Calculations with LDA in SIESTA 5.4.2 provide the transverse speed of sound and shear modulus of 8 crystals of space group Pm-3m, which are set out in the table below. The mean atomic mass listed in the table is not a result of the calculations but follows directly from the chemical formula.

| crystal | transverse speed of sound (km/s) | shear modulus (GPa) | mean atomic mass (u) |
|---|---|---|---|
| Hf3TaC4 | 4.0 | 217.6 | 95.6 |
| Mg3NiO4 | 5.4 | 131.5 | 24.5 |
| BaMg3O4 | 4.0 | 68.1 | 34.3 |
| Cd4SO3 | 2.6 | 53.5 | 66.2 |
| Mg8Si3Ge | 4.6 | 48.9 | 29.3 |
| Ba3MgO4 | 2.9 | 47.8 | 62.5 |
| Ca3SnTe4 | 2.3 | 26.4 | 93.7 |
| BaSr3Cl8 | 2.1 | 15.1 | 57.0 |

Of all the crystals listed, Hf3TaC4 shows the highest shear modulus (217.6 GPa), while the lowest shear modulus belongs to BaSr3Cl8 (15.1 GPa). There is a general tendency for the shear modulus to increase along with the transverse speed of sound: a higher transverse speed of sound usually goes together with a higher shear modulus. Mg8Si3Ge runs against this tendency: its transverse speed of sound of 4.6 km/s is higher than that of Hf3TaC4 (4.0 km/s), yet its shear modulus, 48.9 GPa, is lower than the 217.6 GPa found for Hf3TaC4.